Crystals that contain yttrium: calculated transverse speed of sound, mean nearest-neighbour distance, Young's modulus and bulk modulus

The following table gives transverse speed of sound, mean nearest-neighbour distance, Young's modulus and bulk modulus for 11 crystals that contain yttrium. The values were obtained with PET-OMat-S, as implemented in UPET 0.3.1.

| crystal | structure | transverse speed of sound (km/s) | mean nearest-neighbour distance (Å) | Young's modulus (GPa) | bulk modulus (GPa) |
|---|---|---|---|---|---|
| YScN2 | P4/mmm | 5.065 | 2.36 | 311 | 170 |
| YScN2 | Fd-3m | 4.975 | 2.34 | 305 | 170 |
| YSc2InN4 | P1 | 4.410 | 2.27 | 272 | 168 |
| YScIn2N4 | C2 | 3.758 | 2.32 | 235 | 159 |
| YP | rock salt | 3.575 | 2.84 | 137 | 82 |
| YMgGe | P6_3/mmc | 2.995 | 2.85 | 103 | 62 |
| Y4AlGa3N8 | P3m1 | 2.982 | 2.06 | 117 | 123 |
| Y3AlIn2N6 | P31m | 2.941 | 2.09 | 120 | 118 |
| CeYZn2Cu2P4 | Pm | 2.667 | 2.48 | 103 | 84 |
| YZnSi | P-62m | 2.595 | 2.71 | 92 | 81 |
| Li2Y2MgSn | P-6m2 | 2.414 | 2.96 | 56 | 40 |

The mean nearest-neighbour distance ranges from 2.06 Å for Y4AlGa3N8 to 2.96 Å for Li2Y2MgSn. Crystals with a higher bulk modulus mostly have a smaller mean nearest-neighbour distance. The tendency fails for YScN2 (P4/mmm) and Y3AlIn2N6. Although YScN2 (P4/mmm) has the higher bulk modulus, 170 GPa against 118 GPa, its mean nearest-neighbour distance of 2.36 Å is larger than the 2.09 Å of Y3AlIn2N6. Y4AlGa3N8 and YScN2 (Fd-3m) form another exception. Although YScN2 (Fd-3m) has the higher bulk modulus of the two, at 170 GPa compared with 123 GPa, its mean nearest-neighbour distance of 2.34 Å is larger than the 2.06 Å of Y4AlGa3N8.